## Crystals that contain aluminium: effective electron mass, effective hole mass, band gap and mean nearest-neighbour distance

The table below lists the effective electron mass, effective hole mass, band gap and mean nearest-neighbour distance of 8 crystals that contain aluminium, calculated with MS2 in GPAW.

| crystal | structure | electron mass (mₑ) | hole mass (mₑ) | band gap (eV) | mean nearest-neighbour distance (Å) |
|---|---|---|---|---|---|
| AlP | zinc blende | 0.3 | 0.4 | 2.0 | 2.3709 |
| AlBAs2 | P-4m2 | 0.4 | 0.3 | 1.1 | 2.2168 |
| AlAs | zinc blende | 0.3 | 0.3 | 1.8 | 2.4618 |
| ScAlN2 | P-4m2 | 0.6 | 2.0 | 2.4 | 1.9715 |
| Al3As2P | P3m1 | 0.3 | 0.3 | 1.7 | 2.4135 |
| GaAlP2 | P3m1 | 0.4 | 0.3 | 2.0 | 2.3720 |
| Al2AsP | R3m | 0.3 | 0.3 | 1.7 | 2.3943 |
| AlGa2AsP2 | P3m1 | 0.4 | 0.2 | 1.6 | 2.3905 |

There is a general tendency for the band gap and the effective hole mass to rise together, though not in every case. AlGa2AsP2 and AlBAs2 go against this. The band gap of AlGa2AsP2 is larger (1.6 eV against 1.1 eV), but its effective hole mass is smaller than that of AlBAs2 (0.2 mₑ against 0.3 mₑ). Taking the 5 crystals that contain arsenic on their own, their band gap averages 1.6 eV, against 2.1 eV for the rest.